Results table: elastic constant C44, estimated Vickers hardness, longitudinal speed of sound and formation energy of crystals of space group P3m1

Below are 6 crystals of space group P3m1 with their elastic constant C44, estimated Vickers hardness, longitudinal speed of sound and formation energy, as calculated using SevenNet 0.13.0 with SevenNet-0.

```
crystal	C44 (GPa)	estimated Vickers hardness (GPa)	longitudinal speed of sound (km/s)	formation energy (eV/atom)
Al3P2N	38.08	5.59	7.8	-0.6282
Si7Ge3Sn2	22.82	4.03	5.1	0.0708
AlGa2SbAs2	19.42	3.36	4.2	-0.3053
Al6Sb5As	17.07	2.88	4.4	-0.2232
AlInSbAs	16.39	2.59	3.9	-0.2198
In3SbAsN	9.00	1.51	3.3	0.1501
```

By and large, elastic constant C44 decreases as formation energy increases across these crystals. Compare Si7Ge3Sn2 with Al6Sb5As. The formation energy of Si7Ge3Sn2 is higher (0.0708 eV/atom against -0.2232 eV/atom), yet its elastic constant C44 (22.82 GPa) is higher than that of Al6Sb5As (17.07 GPa). Of all entries, In3SbAsN has the highest formation energy at 0.1501 eV/atom, while Al3P2N has the lowest at -0.6282 eV/atom.